Calculated effective electron mass, volume per atom and band gap for crystals that contain copper

This memo covers 12 crystals that contain copper. For each, effective electron mass, volume per atom and band gap were calculated with PBEsol+U, using SIESTA.

| crystal | structure | electron mass (mₑ) | volume per atom (Å³) | band gap (eV) |
|---|---|---|---|---|
| LaYCu2O4 | P2/m | 0.678 | 16.481 | 2.8 |
| BaSrCu2S2F2 | P4mm | 0.399 | 17.583 | 2.1 |
| ScAlCu2O4 | P-3m1 | 0.553 | 11.355 | 2.0 |
| Na3CuO2 | R-3c | 0.706 | 14.495 | 2.0 |
| BaSrCu4O4 | I-4m2 | 0.526 | 15.357 | 2.0 |
| Na6CuAgO4 | R-3 | 0.702 | 15.172 | 1.9 |
| AlGaCu2O4 | P-3m1 | 0.480 | 10.563 | 1.5 |
| ScInCu2O4 | C2/m | 0.471 | 13.326 | 1.3 |
| CuInS2 | P6_3/mmc | 0.192 | 22.600 | 1.1 |
| ScIn2Cu3O6 | P-3m1 | 0.442 | 13.473 | 0.6 |
| GaInCu2O4 | P-3m1 | 0.391 | 12.521 | 0.5 |
| GaIn2Cu3O6 | P-3m1 | 0.389 | 12.964 | 0.4 |

Crystals with a larger band gap mostly have a larger effective electron mass as well. An exception: BaSrCu2S2F2 has a larger band gap than Na6CuAgO4 (2.1 eV, 1.9 eV), but a smaller effective electron mass (0.399 mₑ, 0.702 mₑ). LaYCu2O4 and Na3CuO2 are another exception. LaYCu2O4 has the larger band gap (2.8 eV against 2.0 eV), but its effective electron mass is smaller (0.678 mₑ against 0.706 mₑ).

The calculations say nothing about whether all these crystals can be made. Some exist only on paper.